Elastic constant C11, transverse speed of sound and lattice parameter a of crystals of space group Pm-3m that contain oxygen: calculated values

Using the unnamed code with PBEsol, I calculated the elastic constant C11, transverse speed of sound and lattice parameter a of 7 crystals of space group Pm-3m that contain oxygen, and these are the values.

```
crystal  C11 (GPa)  transverse speed of sound (km/s)  a (Å)
La3GaO       144.3                              2.33  4.941
Y3GaO        177.4                              3.04  4.642
Ca3NbO4      302.6                              4.39  4.626
Hf4O         239.1                              2.49  4.450
Sc3GaO       224.6                              4.04  4.302
Sc3CuO       207.9                              3.86  4.284
VO           623.4                              5.36  3.873
```

Crystals with a larger lattice parameter a mostly have a lower transverse speed of sound. Compared with Sc3CuO, Ca3NbO4 has a larger lattice parameter a (4.626 Å against 4.284 Å) and still a transverse speed of sound that is higher (4.39 km/s against 3.86 km/s). Y3GaO and Ca3NbO4 have nearly the same lattice parameter a (4.642 Å and 4.626 Å) but clearly different transverse speeds of sound (3.04 km/s and 4.39 km/s).